### Results for elemental crystals: density and volume per atom

This table summarises the density and volume per atom of 14 elemental crystals. Each value comes from an r2SCAN calculation run in the unnamed code.

| crystal | structure | density (g/cm³) | volume per atom (Å³) |
|---|---|---|---|
| Cu | bcc | 9.2 | 11.5 |
| Cr | P6_3/mmc | 7.3 | 11.8 |
| Ni | Pm-3m | 8.0 | 12.2 |
| Rh | bcc | 11.9 | 14.3 |
| Re | fcc | 21.0 | 14.8 |
| Nb | C2/c | 8.4 | 18.4 |
| Ge | Cmcm | 6.5 | 18.6 |
| Hf | bcc | 13.3 | 22.2 |
| Sc | Pm-3m | 2.9 | 25.7 |
| Te | bcc | 7.4 | 28.5 |
| Sr | Cmce | 2.5 | 57.1 |
| Ba | Cmce | 3.3 | 68.5 |
| Rb | P6/mmm | 1.6 | 91.4 |
| Cs | bcc | 1.8 | 123.5 |

Crystals with a higher density generally have a smaller volume per atom, although the trend is not without exceptions. Hf and Cr go against this tendency. Hf has the higher density (13.3 g/cm³ against 7.3 g/cm³), yet its volume per atom is larger (22.2 Å³ against 11.8 Å³).

Density is the mean atomic mass divided by the volume per atom, so Hf can be denser than Cr despite its larger volume per atom. Its atoms average 178.5 u, compared with 52.0 u for Cr. In terms of volume per atom, the extremes are Cs (123.5 Å³) and Cu (11.5 Å³).